**Values of electron–phonon coupling constant, basal-plane phonon-limited resistivity at 300 K and product of resistivity and mean free path across crystals that contain nitrogen**

The table lists the electron–phonon coupling constant, basal-plane phonon-limited resistivity at 300 K and product of resistivity and mean free path of 9 crystals that contain nitrogen, calculated with PBEsol in the unnamed plane-wave code. The mean atomic mass requires no calculation, as the formula determines it.

| crystal | electron–phonon coupling λ | basal-plane phonon-limited resistivity at 300 K (μΩ cm) | resistivity × mean free path (×10⁻¹⁶ Ω m²) | mean atomic mass (u) |
|---|---|---|---|---|
| VWN (R3m) | 0.550 | 27 | 9.03 | 83 |
| TaMoN (R3m) | 0.712 | 33 | 9.20 | 97 |
| HfTiCN (R3m) | 0.455 | 14 | 9.43 | 63 |
| LuZrN2 (R-3m) | 0.436 | 12 | 10.95 | 74 |
| Ta2Mo2CN (I-4m2) | 0.470 | 28 | 12.25 | 97 |
| TaW2CN2 (P-6m2) | 0.370 | 16 | 12.26 | 98 |
| TiTa2N3 (P-6m2) | 0.305 | 21 | 16.99 | 75 |
| HfNbCN (P3m1) | 0.286 | 33 | 25.25 | 74 |
| HfNbN (P3m1) | 0.217 | 39 | 30.71 | 95 |

At the extremes of electron–phonon coupling constant lie TaMoN, with 0.712, and HfNbN, with 0.217. A larger product of resistivity and mean free path mostly goes with a smaller electron–phonon coupling constant. The trend does not hold for TaMoN and VWN. Although the product of resistivity and mean free path of TaMoN is larger (9.20 ×10⁻¹⁶ Ω m² versus 9.03 ×10⁻¹⁶ Ω m²), its electron–phonon coupling constant, 0.712, is larger than that of VWN, 0.550. The mean electron–phonon coupling constant is 0.319 among the 3 crystals that contain hafnium and 0.474 among the others.